## A table of films that contain titanium with their work function and density of states near the Fermi level

The table below lists the work function and density of states near the Fermi level of 9 films that contain titanium, as calculated with LDA in VASP.

| crystal | crystal structure | film | work function (eV) | DOS within 0.2 eV of the Fermi level (states/eV per atom) |
|---|---|---|---|---|
| ZrTiN2(10-10) | R-3m | 3.6 Å | 3.269 | 0.67 |
| TiAu4(110) | I4/m | 4.5 Å | 5.095 | 0.78 |
| Ti2Si3Ge(010) | – | 8 Å, Ge at the surface | 4.757 | 0.57 |
| TiAl2(010) | Cmmm | 12.0 Å | 4.480 | 0.46 |
| TiMo(100) | Cmmm | 10.9 Å | 3.955 | 1.26 |
| TiFeCoRe(110) | P4mm | 8.3 Å | 4.776 | 1.39 |
| Ti3AlCu2(010) | Pmmn | 12.5 Å | 3.992 | 0.87 |
| Ti3NbN4(11-20) | R-3m | 4.5 Å | 3.769 | 0.64 |
| TiTaGe2(010) | Amm2 | 4.5 Å | 3.853 | 1.02 |

The density of states near the Fermi level ranges from 0.46 states/eV per atom for TiAl2(010) to 1.39 states/eV per atom for TiFeCoRe(110). In this table, the density of states near the Fermi level and the work function show no clear relation to each other.